## Calculated band gap and electron affinity for a set of films with (110) faces that contain nitrogen

Here we give the band gap and electron affinity for 13 films with (110) faces that contain nitrogen. These are calculated values, obtained with PBE0@PBE in GPAW 26.7.0. The structures were not relaxed with the method used for these calculations. They come from an earlier relaxation with PBEsol.

```
crystal       crystal structure                     film  band gap (eV)  electron affinity (eV)
In2AsN(110)                   –    9 Å, N at the surface           0.66                    4.92
In2PN(110)                    –    8 Å, N at the surface           0.84                    4.81
In2BN3(110)                   –   11 Å, B at the surface           1.38                    5.76
InN(110)                      –  11 Å, In at the surface           1.41                    4.83
Al2GaN3(110)                  –   9 Å, Ga at the surface           2.19                    3.58
GaAlN2(110)              P4/mmm                   18.6 Å           2.70                    2.80
InAlN2(110)               I-42d                    6.6 Å           2.75                    3.72
AlN(110)              rock salt                   17.2 Å           3.19                    2.69
Ga5B2N7(110)                  –   11 Å, B at the surface           3.32                    4.15
GaN(110)            zinc blende                    6.4 Å           3.53                    3.53
MgSiN2(110)               I-42d                    6.5 Å           4.38                    2.15
BN(110)             zinc blende                    7.6 Å           4.63                    3.25
Si2N2O(110)              Cmc2_1                   14.1 Å           6.03                    2.08
```

In this set, a larger band gap generally comes with a smaller electron affinity, although the relation is not strict. Compare Ga5B2N7(110) and GaAlN2(110). The band gap of Ga5B2N7(110) (3.32 eV) is larger than that of GaAlN2(110) (2.70 eV), but the electron affinity of Ga5B2N7(110) (4.15 eV) is larger than that of GaAlN2(110) (2.80 eV). In2AsN(110) and Si2N2O(110) mark the lower and upper limits of the band gap, with 0.66 eV and 6.03 eV respectively.